Here are ionisation energy and energy above the bulk for 13 sheets that contain hafnium. Every value was calculated with PBE+D3(BJ), using VASP.

| crystal | form | ionisation energy (eV) | energy above the bulk (J/m²) |
|---|---|---|---|
| ZrHfN2Cl2 | 3 layers | 6.5 | 0.293 |
| HfSnS4 | 2 layers | 6.5 | 0.364 |
| ZrHf2S6 | single layer | 6.4 | 0.397 |
| HfTiN2Cl2 | single layer | 6.3 | 0.267 |
| Hf4TiS10 | single layer | 6.2 | 0.418 |
| ZrHf2Ti2S10 | 2 layers | 6.1 | 0.461 |
| ZrHf2SeS5 | single layer | 6.1 | 0.398 |
| HfTiS4 | 2 layers | 6.0 | 0.475 |
| HfPt2S6 | 2 layers | 5.8 | 0.453 |
| Zr2Hf2Se3S5 | 2 layers | 5.8 | 0.431 |
| Hf2Se3S | 2 layers | 5.6 | 0.431 |
| HfSe2 | 5 layers | 5.4 | 0.484 |
| Hf4TiSe10 | 2 layers | 5.3 | 0.473 |

The 5 crystals that contain selenium have a mean ionisation energy of 5.6 eV, the others one of 6.2 eV. Mostly, the crystals with a higher energy above the bulk show a lower ionisation energy. HfTiS4 goes against this: its energy above the bulk is higher than that of Hf2Se3S (0.475 J/m² against 0.431 J/m²), yet its ionisation energy is higher, 6.0 eV against 5.6 eV.